## Values of lattice parameter c, mean nearest-neighbour distance and minimum optical phonon frequency in crystals with the wurtzite structure

For 11 crystals with the wurtzite structure, we calculated the lattice parameter c, mean nearest-neighbour distance and minimum optical phonon frequency with PBEsol, using the unnamed plane-wave code. The results are collected in the table below.

| crystal | c (Å) | mean nearest-neighbour distance (Å) | min. optical phonon at Γ (cm⁻¹) |
|---|---|---|---|
| GaN | 5.185 | 1.946 | 136.43 |
| GaP | 6.319 | 2.352 | 74.52 |
| InAs | 7.058 | 2.633 | 38.23 |
| ZnTe | 7.042 | 2.625 | 39.58 |
| InSb | 7.565 | 2.820 | 28.17 |
| CdS | 6.710 | 2.521 | 41.83 |
| CdSe | 7.022 | 2.633 | 32.97 |
| InN | 5.714 | 2.156 | 83.77 |
| AlN | 4.984 | 1.892 | 234.97 |
| ZnS | 6.208 | 2.319 | 69.10 |
| InBi | 7.781 | 2.906 | 17.25 |

At the top end of the mean nearest-neighbour distance values sits InBi with 2.906 Å. At the bottom end is AlN with 1.892 Å. Broadly, where the mean nearest-neighbour distance is larger, the minimum optical phonon frequency is lower. Compare GaP and ZnS. GaP has the larger mean nearest-neighbour distance, 2.352 Å against 2.319 Å, yet the minimum optical phonon frequency of GaP, at 74.52 cm⁻¹, is higher than the 69.10 cm⁻¹ of ZnS. Going down the group in the series AlN 1.892 Å, GaN 1.946 Å, InN 2.156 Å, the mean nearest-neighbour distance rises at every step.